**Calculated lattice parameter a, elastic constant C12 and Grüneisen parameter of crystals with the fcc structure**

The following table reports calculated lattice parameter a, elastic constant C12 and Grüneisen parameter for 6 crystals with the fcc structure. The calculations were made with r2SCAN, and VASP was used throughout.

| crystal | a (Å) | C12 (GPa) | Grüneisen parameter at 300 K |
|---|---|---|---|
| Rh | 3.80 | 200.90 | 2.4 |
| Ir | 3.85 | 249.63 | 2.6 |
| Ru | 3.79 | 247.84 | 2.7 |
| Pt | 3.94 | 243.43 | 2.7 |
| Pb | 5.00 | 40.35 | 3.0 |
| Au | 4.13 | 148.78 | 3.5 |

The Grüneisen parameter generally increases with the lattice parameter a. Where the lattice parameter a is larger, the Grüneisen parameter is for the most part larger too. Compare Ir and Ru: the lattice parameter a is larger for Ir (3.85 Å against 3.79 Å), whereas the Grüneisen parameter of Ir is smaller (2.6 against 2.7). This does not follow the tendency. The Grüneisen parameter ranges from 2.4 for Rh to 3.5 for Au.